## Crystals that contain sodium: mean nearest-neighbour distance, band gap, density and effective electron mass

The table lists the mean nearest-neighbour distance, band gap, density and effective electron mass of 15 crystals that contain sodium, calculated with PBE in VASP.

| crystal | mean nearest-neighbour distance (Å) | band gap (eV) | density (g/cm³) | electron mass (mₑ) |
|---|---|---|---|---|
| Na3CuI4 (R-3m) | 3.1227 | 1.755 | 4.225 | 0.256 |
| CsNaCl2 (R-3m) | 3.0902 | 4.595 | 2.907 | 0.414 |
| Na4AgCl5 (Immm) | 2.8218 | 2.684 | 2.752 | 0.447 |
| NaAgCl2 (P3m1) | 2.8205 | 1.977 | 3.712 | 0.403 |
| Na6TeSCl2 (C2) | 2.7364 | 2.081 | 2.109 | 0.311 |
| NaLiGa2Te4 (I-4) | 2.7323 | 1.486 | 4.236 | 0.231 |
| Na2Bi2SeO3 (Imm2) | 2.3824 | 1.623 | 5.695 | 0.613 |
| NaLaSn2O6 (I-42m) | 2.1673 | 1.702 | 6.174 | 0.300 |
| Na2SeO (P31m) | 2.1135 | 0.585 | 2.902 | 0.411 |
| NaZr2BiO6 (C2/m) | 2.0716 | 3.292 | 4.917 | 1.548 |
| NaLiSc4Au2O8 (P-1) | 2.0318 | 2.575 | 5.427 | 0.855 |
| KNaP2O6 (R3) | 1.8541 | 4.429 | 3.181 | 0.500 |
| Na4ZrCO6 (C2) | 1.8316 | 3.479 | 2.734 | 0.589 |
| NaLiAs2F12 (R-3m) | 1.8230 | 4.825 | 2.726 | 1.021 |
| NaLiN2O6 (R-3) | 1.4760 | 2.969 | 2.234 | 2.928 |

On the whole, the crystals whose effective electron mass is larger are those whose mean nearest-neighbour distance is smaller. One counterexample is Na4AgCl5, whose effective electron mass of 0.447 mₑ is larger than that of NaLaSn2O6 (0.300 mₑ), although its mean nearest-neighbour distance, 2.8218 Å, is larger than the 2.1673 Å of NaLaSn2O6.